This brief covers 10 crystals that contain potassium. The elastic constant C12, elastic constant C11 and elastic constant C44 in the table come from my PET-OMat-S calculations in UPET.

| crystal | C12 (GPa) | C11 (GPa) | C44 (GPa) |
|---|---|---|---|
| KBO2 (Fd-3m) | 103 | 241.7 | 125.10 |
| K2ZrWO6 (P4/mmm) | 66 | 363.1 | 74.56 |
| KGdIr2S6 (P4/mmm) | 68 | 134.4 | 22.30 |
| KMgP (P4/nmm) | 9 | 72.0 | 15.31 |
| KMgAs (P4/nmm) | 9 | 62.7 | 13.49 |
| KEuAu2As2 (P-3m1) | 54 | 103.1 | 13.34 |
| K2WO4 (spinel) | 21 | 68.9 | 13.11 |
| KIn2SbC (P4mm) | 40 | 45.7 | 8.00 |
| KLiHfN2 (P-4m2) | 62 | 139.5 | 6.59 |
| K2ReCl6 (Fm-3m) | 9 | 17.1 | 6.39 |

- The elastic constant C11 is highest for K2ZrWO6 and lowest for K2ReCl6, at 363.1 GPa and 17.1 GPa respectively.
- As a rule, the elastic constant C12 is higher where the elastic constant C11 is higher, with some exceptions.
- KMgP and KIn2SbC do not fit the tendency. With 72.0 GPa against 45.7 GPa, KMgP has the higher elastic constant C11, while its elastic constant C12 of 9 GPa is lower than the 40 GPa of KIn2SbC.
- The crystals that contain oxygen, 3 in number, average 224.6 GPa in elastic constant C11, while the rest average 82.1 GPa.

A calculation like this cannot tell me whether all of these crystals can be made. Some of them are known only on paper.